Computed density and volume per atom of selected crystals that contain oxygen

We calculated the density and volume per atom of 9 crystals that contain oxygen with PBE+D4, using VASP. The results are collected in the table. Mind that the mean atomic mass is not calculated here. It is fixed by the chemical formula.

| crystal | structure | density (g/cm³) | mean atomic mass (u) | volume per atom (Å³) |
|---|---|---|---|---|
| Hf2Pd2Se2Br2O3 | P6mm | 6.82 | 85 | 20.72 |
| SnO | Pmn2_1 | 6.05 | 67 | 18.49 |
| SiO2 | P4_32_12 | 2.46 | 20 | 13.50 |
| In2O3 | R-3c | 7.10 | 56 | 12.99 |
| PbO2 | fluorite | 10.26 | 80 | 12.90 |
| MgO | zinc blende | 2.79 | 20 | 12.02 |
| NaLaMnMoO6 | Cm | 5.91 | 41 | 11.48 |
| HfO2 | P4_2/nmc | 10.56 | 70 | 11.03 |
| SiO2 | rutile | 4.21 | 20 | 7.89 |

There is a tendency for the density to be higher when the mean atomic mass is higher. Compare Hf2Pd2Se2Br2O3 with HfO2. The mean atomic mass of Hf2Pd2Se2Br2O3 is higher (85 u against 70 u), while its density is lower (6.82 g/cm³ against 10.56 g/cm³), contrary to the tendency. Density equals mean atomic mass over volume per atom. The atoms of Hf2Pd2Se2Br2O3 are heavier than those of HfO2, yet each occupies more room (20.72 Å³ against 11.03 Å³), and this is why Hf2Pd2Se2Br2O3 ends up the less dense of the two. No crystal in the table exceeds the density of HfO2, which is 10.56 g/cm³, and none falls below that of SiO2 (P4_32_12), which is 2.46 g/cm³.